Point defects in crystals that contain platinum compared by change in volume per atom, density of states near the Fermi level and distance to the site's neighbours

Calculated with rev-vdW-DF2 in VASP, the change in volume per atom, density of states near the Fermi level and distance to the site's neighbours of 7 point defects in crystals that contain platinum are collected in the table below.

| crystal | crystal structure | defect | change in volume (%) | DOS within 0.4 eV of the Fermi level (states/eV per atom) | mean distance to neighbours (Å) |
|---|---|---|---|---|---|
| PtSeS | P3m1 | Cr-doped, cell of 27 atoms | -0.173 | 0.20 | 2.44 |
| ZrPt2Se6 | P-3m1 | I-doped, cell of 36 atoms | 1.781 | 0.31 | 2.74 |
| PtSe2 | CdI2 type | V-doped, +1.5% biaxial strain in the (0001) plane, cell of 27 atoms | 1.292 | 0.36 | 2.54 |
| Pt3Se5S | P3m1 | 5% Sb | 0.430 | 0.25 | 2.65 |
| PtTe | R-3m | Br-doped, cell of 28 atoms | -0.342 | 0.46 | 2.66 |
| HfPtSe4 | P-3m1 | 6.25% Sb | 0.044 | 0.31 | 2.65 |
| NiPtTe2 | R3m | 14.3% Fe, +1% biaxial strain in the (0001) plane | 0.169 | 0.58 | 2.58 |

No clear relation between distance to the site's neighbours and density of states near the Fermi level shows up in this table. At the top of the density of states near the Fermi level range sits NiPtTe2 with 14.3% Fe with 0.58 states/eV per atom. At the bottom is Cr-doped PtSeS with 0.20 states/eV per atom.